# Crystals of space group P2/m: calculated densities of states near the Fermi level

We compute the densities of states near the Fermi level of 7 crystals of space group P2/m with r2SCAN, using VASP, and collect the results in the table below. The geometries stem from an earlier relaxation at the PBE+D3(BJ) level. The mean atomic mass column reflects the composition only and is not a result of the calculations.

```
crystal,DOS within 0.2 eV of the Fermi level (states/eV per atom),mean atomic mass (u)
ZrTiSe4,0.13,75.83
TaPtS4,0.58,84.05
VSnSe4,0.55,80.92
TaPtSe4,0.56,115.32
TaPtTe4,0.57,147.74
TiSnSe4,0.24,80.41
NbSnS4,0.43,56.64
```

The density of states near the Fermi level and the mean atomic mass follow a common trend: where the density of states near the Fermi level is higher, the mean atomic mass is usually higher too. Compared with TaPtSe4, TaPtS4 has a higher density of states near the Fermi level (0.58 states/eV per atom against 0.56 states/eV per atom), yet a lower mean atomic mass (84.05 u against 115.32 u), contrary to the trend. We split the table into the 3 crystals that contain tantalum and the others. Their mean density of states near the Fermi level is 0.57 states/eV per atom and 0.34 states/eV per atom, respectively. In the series TaPtS4 0.58 states/eV per atom, TaPtSe4 0.56 states/eV per atom, TaPtTe4 0.57 states/eV per atom, one element moves down its group of the periodic table, and the density of states near the Fermi level changes direction along the way.